### Maximum atomic spin moment and gap between filled and empty levels of point defects in crystals that contain indium

This table gathers calculated maximum atomic spin moment and gap between filled and empty levels for 6 point defects in crystals that contain indium. The calculations were done in VASP with HSE06+D3(BJ). The geometries were not relaxed in this step, but earlier with PBE.

<table>
<tr><th>crystal</th><th>crystal structure</th><th>defect</th><th>max. spin moment of an atom (μB)</th><th>gap between filled and empty levels (eV)</th></tr>
<tr><td>InAlN2</td><td>Pmc2_1</td><td>Cd-doped, +0.8% biaxial strain in the (001) plane, cell of 32 atoms</td><td>0.283</td><td>0.575</td></tr>
<tr><td>AlInS3</td><td>R-3</td><td>12.5% Cd</td><td>0.088</td><td>0.286</td></tr>
<tr><td>InAs</td><td>zinc blende</td><td>As vacancy, cell of 31 atoms</td><td>0.025</td><td>0.081</td></tr>
<tr><td>InP</td><td>wurtzite</td><td>P vacancy, cell of 35 atoms</td><td>0.048</td><td>0.000</td></tr>
<tr><td>AlInCu2O4</td><td>Pnnm</td><td>In vacancy, cell of 31 atoms</td><td>0.412</td><td>0.000</td></tr>
<tr><td>AlInAsP</td><td>P3m1</td><td>In vacancy, cell of 35 atoms</td><td>0.127</td><td>0.000</td></tr>
</table>

For these crystals, the gap between filled and empty levels and the maximum atomic spin moment seem to vary independently of each other.